Listed below are mean nearest-neighbour distance, density, formation energy and maximum zone-centre phonon frequency without LO shift of 11 crystals of three elements. All values were calculated with r2SCAN+rVV10 using VASP.

| crystal | structure | mean nearest-neighbour distance (Å) | density (g/cm³) | formation energy (eV/atom) | max. phonon at Γ, no LO shift (cm⁻¹) |
|---|---|---|---|---|---|
| Ce2TiO6 | P-3m1 | 2.16 | 6.56 | -3.53 | 607.89 |
| Au4BrN | P-43m | 2.07 | 10.88 | 0.52 | 659.64 |
| AlPbTe3 | P-31m | 2.83 | 6.48 | -0.19 | 248.78 |
| SnSeS | P-3m1 | 2.63 | 5.16 | -0.52 | 332.91 |
| HgPbS2 | R3m | 2.60 | 7.34 | -0.39 | 315.95 |
| HfSiC2 | P-4m2 | 1.99 | 7.37 | -0.12 | 775.17 |
| Ge2Sb2Te5 | P-3m1 | 2.98 | 6.30 | -0.07 | 192.88 |
| HgSnS2 | R3m | 2.59 | 6.16 | -0.27 | 306.30 |
| TiMoN2 | Imm2 | 2.15 | 7.31 | -1.30 | 633.68 |
| InAgSe2 | P-4m2 | 2.61 | 5.72 | -0.49 | 210.90 |
| SiGeSn2 | P-4m2 | 2.62 | 5.05 | 0.10 | 347.15 |

A higher maximum zone-centre phonon frequency without LO shift tends to go with a smaller mean nearest-neighbour distance, with some exceptions. The tendency fails for SiGeSn2 and HgSnS2: maximum zone-centre phonon frequency without LO shift 347.15 cm⁻¹ against 306.30 cm⁻¹, mean nearest-neighbour distance 2.62 Å against 2.59 Å. The crystal with the higher maximum zone-centre phonon frequency without LO shift, SiGeSn2, has the larger mean nearest-neighbour distance. The tendency likewise fails for SnSeS against InAgSe2: a higher maximum zone-centre phonon frequency without LO shift (332.91 cm⁻¹ against 210.90 cm⁻¹) goes with a larger mean nearest-neighbour distance (2.63 Å against 2.61 Å). The highest maximum zone-centre phonon frequency without LO shift is that of HfSiC2, at 775.17 cm⁻¹, and the lowest is that of Ge2Sb2Te5, at 192.88 cm⁻¹.